The table below gives the Fermi velocity and density of states near the Fermi level of 7 crystals that contain magnesium, calculated with r2SCAN+rVV10 in VASP 6.6.1. Before these calculations, the structures had been relaxed with PBE, which is not the method used for the values here. One column is not a result of the calculations at all: the mean atomic mass is given by the formula.

| crystal | mean atomic mass (u) | mean Fermi velocity (×10⁵ m/s) | DOS within 0.2 eV of the Fermi level (states/eV per atom) |
|---|---|---|---|
| LiMg2Ag (Heusler) | 41 | 11.017 | 0.3 |
| MgRuP2 (R3m) | 47 | 3.440 | 0.8 |
| Mg3In (Cu3Au type) | 47 | 10.858 | 0.4 |
| MgCu2 (I4/mmm) | 50 | 10.974 | 0.3 |
| MgRuAs2 (R3m) | 69 | 3.360 | 0.9 |
| MgRuSb2 (R3m) | 92 | 4.130 | 0.7 |
| MgPb (C2/m) | 116 | 9.702 | 0.4 |

In most cases, going to a crystal with a higher Fermi velocity brings a lower density of states near the Fermi level. Of all the crystals listed, LiMg2Ag has the highest Fermi velocity (11.017 ×10⁵ m/s) and MgRuAs2 the lowest (3.360 ×10⁵ m/s).